For 8 crystals that contain zinc, the effective electron mass, band gap and effective hole mass given below were calculated with PBE+D3, using GPAW. Before these calculations, the structures had been relaxed with PBE. The mean atomic mass given in the table derives from the formula alone.

```json
[
  {"crystal": "ZnCd2TeSe2 (P3m1)", "electron mass (mₑ)": 0.060, "band gap (eV)": 0.53, "hole mass (mₑ)": 0.160, "mean atomic mass (u)": 96.0},
  {"crystal": "ZnHg2Se3 (C2)", "electron mass (mₑ)": 0.449, "band gap (eV)": 1.04, "hole mass (mₑ)": 1.045, "mean atomic mass (u)": 117.2},
  {"crystal": "Zn2Cd4Te3Se3 (Cm)", "electron mass (mₑ)": 0.060, "band gap (eV)": 0.47, "hole mass (mₑ)": 0.157, "mean atomic mass (u)": 100.0},
  {"crystal": "Zn2Be2SeS3 (P3m1)", "electron mass (mₑ)": 0.230, "band gap (eV)": 2.03, "hole mass (mₑ)": 0.414, "mean atomic mass (u)": 40.5},
  {"crystal": "Mg2Zn3CdO6 (P3m1)", "electron mass (mₑ)": 0.223, "band gap (eV)": 1.21, "hole mass (mₑ)": 1.168, "mean atomic mass (u)": 37.8},
  {"crystal": "MgZn7S8 (P3m1)", "electron mass (mₑ)": 0.182, "band gap (eV)": 2.16, "hole mass (mₑ)": 0.458, "mean atomic mass (u)": 46.2},
  {"crystal": "ZnHg2S3 (C2)", "electron mass (mₑ)": 0.455, "band gap (eV)": 1.61, "hole mass (mₑ)": 0.815, "mean atomic mass (u)": 93.8},
  {"crystal": "MgZnCdTe3 (P3m1)", "electron mass (mₑ)": 0.092, "band gap (eV)": 0.90, "hole mass (mₑ)": 0.235, "mean atomic mass (u)": 97.5}
]
```

Mg2Zn3CdO6 has the largest effective hole mass in the table, 1.168 mₑ. The smallest value, 0.157 mₑ, belongs to Zn2Cd4Te3Se3. Where the effective hole mass is larger, the effective electron mass is mostly larger too.

Mg2Zn3CdO6 and ZnHg2S3 are one exception. Mg2Zn3CdO6 has the larger effective hole mass of the two, 1.168 mₑ compared with 0.815 mₑ, while its effective electron mass, 0.223 mₑ, is smaller than that of ZnHg2S3, 0.455 mₑ. The 3 crystals in the table that contain tellurium differ in mean effective hole mass from the others: 0.184 mₑ compared with 0.780 mₑ.